Crystals that contain manganese: net spin moments per atom

For 8 crystals that contain manganese, the table gives net spin moments per atom as calculated with r2SCAN in VASP. The crystal structures were relaxed beforehand with another method, PBE+U. The mean atomic mass needs no calculation of the crystal, since the formula fixes it.

```
crystal,structure,net moment per atom (μB),mean atomic mass (u)
K2MnZnF6,P4/mmm,0.000,31.3
K6Mn7O14,R-3,1.000,31.2
Na3VMn2O8,P-3m1,0.429,25.6
MgMn4CoO8,F222,0.214,30.8
Ba2MnSO6,Fm-3m,0.000,45.8
MnTlGeO4,Pnma,0.669,56.6
CsMnPO4,Pnma,0.000,40.4
MnCrCuF6,P-31c,0.889,31.6
```

The net spin moment per atom does not follow the mean atomic mass in any clear way across these crystals.